Crystals that contain tantalum: formation energy and mean nearest-neighbour distance

Using PBEsol in VASP 6.6.1, I worked out the formation energy and mean nearest-neighbour distance for 9 crystals that contain tantalum, and these calculated values make up the table below.

```
crystal              formation energy (eV/atom)  mean nearest-neighbour distance (Å)
TaNb2P3 (Cc)                            -1.0790                                2.515
Ta7CrN8 (P-3m1)                         -1.0694                                2.181
TaW2MoP4 (Amm2)                         -0.6898                                2.456
TaMoN (I-4m2)                           -0.7759                                2.120
KBa2Ta3O9 (P-3m1)                       -2.9692                                2.184
Ta2NbWS8 (P-1)                          -0.8203                                2.391
Ba2TaSnO6 (R-3m)                        -2.6472                                2.200
ZrTa2Nb2N5 (I4/mmm)                     -1.3037                                2.187
TiTa3C4 (Cmmm)                          -0.7728                                2.198
```

No clear trend links the mean nearest-neighbour distance to the formation energy in this set of results. The formation energy is highest for TaW2MoP4, at -0.6898 eV/atom, and lowest for KBa2Ta3O9, at -2.9692 eV/atom. It should be remembered that these calculations cannot tell us whether every one of these crystals can be made. Some are known only on paper.